## Computed values of band gap, density and lattice parameter a for crystals of space group P4/mmm that contain fluorine

For 9 crystals of space group P4/mmm that contain fluorine, the band gap, density and lattice parameter a were computed at the AM05 level with SIESTA. The results are collected in the table. The mean atomic mass is not a result of the calculations but follows directly from the formula.

<table>
<tr><th>crystal</th><th>band gap (eV)</th><th>mean atomic mass (u)</th><th>density (g/cm³)</th><th>a (Å)</th></tr>
<tr><td>CsPbIF2</td><td>1.98</td><td>101.0</td><td>5.16</td><td>5.01</td></tr>
<tr><td>HfSF2</td><td>1.45</td><td>62.1</td><td>5.04</td><td>4.13</td></tr>
<tr><td>Rb2CdPbF6</td><td>1.58</td><td>60.5</td><td>4.94</td><td>4.69</td></tr>
<tr><td>Cs2CuSbF6</td><td>0.00</td><td>56.5</td><td>4.72</td><td>4.43</td></tr>
<tr><td>KCoF3</td><td>0.00</td><td>31.0</td><td>3.85</td><td>4.05</td></tr>
<tr><td>CsBr2F</td><td>1.60</td><td>77.9</td><td>3.84</td><td>4.30</td></tr>
<tr><td>K2FeCuF6</td><td>0.00</td><td>31.2</td><td>3.70</td><td>4.04</td></tr>
<tr><td>ZrSF2</td><td>1.12</td><td>40.3</td><td>3.15</td><td>4.18</td></tr>
<tr><td>TiSF2</td><td>0.15</td><td>29.5</td><td>2.79</td><td>3.90</td></tr>
</table>

Along TiSF2 0.15 eV, ZrSF2 1.12 eV, HfSF2 1.45 eV, where only one element changes down a group of the periodic table, the band gap increases steadily. The band gap is mostly larger where the mean atomic mass is higher. Against this trend, the band gap of Cs2CuSbF6 (0.00 eV) is smaller than that of TiSF2 (0.15 eV), even though the mean atomic mass of Cs2CuSbF6 (56.5 u) is higher than that of TiSF2 (29.5 u).